The table below gives the mean nearest-neighbour distance and surface energy of 13 films that contain oxygen, calculated with SevenNet-0 in SevenNet.

```
crystal         crystal structure    film  mean nearest-neighbour distance (Å)  surface energy (J/m²)
CdO(001)                rock salt  14.1 Å                                 2.38                   0.51
In2O3(100)                   C2/m  11.6 Å                                 2.11                   0.66
Cd2SnO4(010)                 Pbam   5.0 Å                                 2.11                   0.73
Mg3ZnO4(11-20)               R-3m   6.0 Å                                 2.01                   1.92
GePbO4(010)                  Cmmm   6.9 Å                                 1.99                   0.54
Zn3CdO4(010)                   Cm   5.0 Å                                 1.95                   0.75
LaAlO3(100)                I4/mcm   5.4 Å                                 1.95                   1.05
TiIrO4(100)                 I-4m2   7.7 Å                                 1.91                   0.59
MgZn3O4(11-20)                R3m   4.8 Å                                 1.91                   1.01
Cu2O(111)                   Pn-3m   5.0 Å                                 1.85                   0.73
Mg2V2O7(110)                 C2/m   5.0 Å                                 1.80                   0.51
ZrSiO4(100)                 I-4m2   3.8 Å                                 1.79                   0.50
SrCO3(010)                   Pnma  10.3 Å                                 1.53                   0.80
```

Among these crystals, Mg3ZnO4(11-20) has the highest surface energy (1.92 J/m²) and ZrSiO4(100) the lowest (0.50 J/m²). There is no clear connection between the mean nearest-neighbour distance and the surface energy of these crystals. Of the crystals listed, 3 contain zinc. Their mean surface energy is 1.23 J/m², compared with 0.66 J/m² for the others. Compare Mg3ZnO4(11-20) (mean nearest-neighbour distance 2.01 Å, surface energy 1.92 J/m²) with GePbO4(010) (mean nearest-neighbour distance 1.99 Å, surface energy 0.54 J/m²): the first property is nearly equal, the second is not.